We calculated the work function and density of states near the Fermi level of 9 films with (100) faces that contain germanium. The method was PBE, and the program was CP2K. The atomic positions and cell shapes were taken from a prior PBEsol relaxation.

| crystal | crystal structure | film | work function (eV) | DOS within 0.2 eV of the Fermi level (states/eV per atom) |
|---|---|---|---|---|
| TiTaMoSi2Ge(100) | – | 8 Å, Ti at the surface | 3.43 | 0.668 |
| ZrHfSiGe(100) | Pmn2_1 | 5.7 Å | 3.73 | 0.394 |
| HfTiSi3Ge(100) | C2 | 8.6 Å | 4.06 | 0.459 |
| TiGeSb(100) | P4/nmm | 7.4 Å | 4.27 | 0.738 |
| TiSiGe(100) | C2/c | 6.4 Å | 4.39 | 0.635 |
| HfPtGe2(100) | Pmn2_1 | 7.6 Å | 4.42 | 0.545 |
| VMoGe4(100) | P2_1/m | 6.3 Å | 4.54 | 0.924 |
| Pd2SiGe(100) | Pmn2_1 | 5.2 Å | 4.54 | 0.395 |
| Pt2SiGe(100) | Pmn2_1 | 5.5 Å | 4.73 | 0.440 |

The data give no sign of a systematic connection between work function and density of states near the Fermi level. Of all crystals listed, Pt2SiGe(100) has the largest work function (4.73 eV). TiTaMoSi2Ge(100) has the smallest work function (3.43 eV).